# Calculated ionisation energy, electron affinity and band gap of films that contain cadmium

We calculated the ionisation energy, electron affinity and band gap of 9 films that contain cadmium. The calculations used HSE06@PBE and were run in GPAW. The crystal structures were relaxed beforehand with another method, PBEsol.

| crystal | crystal structure | film | ionisation energy (eV) | electron affinity (eV) | band gap (eV) |
|---|---|---|---|---|---|
| Cd2TeSe(11-20) | P3m1 | 6.7 Å | 6.063 | 3.63 | 2.43 |
| Cd3TeSe2(10-10) | – | 11 Å, Te at the surface | 5.516 | 4.05 | 1.46 |
| Na2CdSnS4(001) | I-42m | 6.6 Å | 7.114 | 5.66 | 1.45 |
| CdTe(10-10) | P3_121 | 9.1 Å | 5.329 | 4.05 | 1.28 |
| SrZnCdAs2(11-20) | P3m1 | 6.5 Å | 4.267 | 3.27 | 1.00 |
| CdSO4(100) | Pmn2_1 | 13.0 Å | 9.016 | 4.12 | 4.90 |
| Cd2SnO4(010) | Pbam | 10.0 Å | 7.176 | 5.15 | 2.02 |
| ZnCdO2(11-20) | – | 8 Å, Cd at the surface | 7.053 | 4.94 | 2.11 |
| ZnCd2Te2S(11-20) | P3m1 | 8.6 Å | 5.880 | 3.62 | 2.26 |

- As a tendency, the electron affinity is larger in crystals whose ionisation energy is higher.
- Compare CdSO4(100) with Na2CdSnS4(001). The ionisation energy is 9.016 eV for CdSO4(100) and 7.114 eV for Na2CdSnS4(001). The electron affinity is 4.12 eV for CdSO4(100) and 5.66 eV for Na2CdSnS4(001), so it is smaller for the crystal with the higher ionisation energy.
- The ionisation energy ranges from 4.267 eV for SrZnCdAs2(11-20) to 9.016 eV for CdSO4(100).
- Of the crystals in the table, 3 contain oxygen. They average 7.748 eV in ionisation energy. The remaining crystals average 5.695 eV.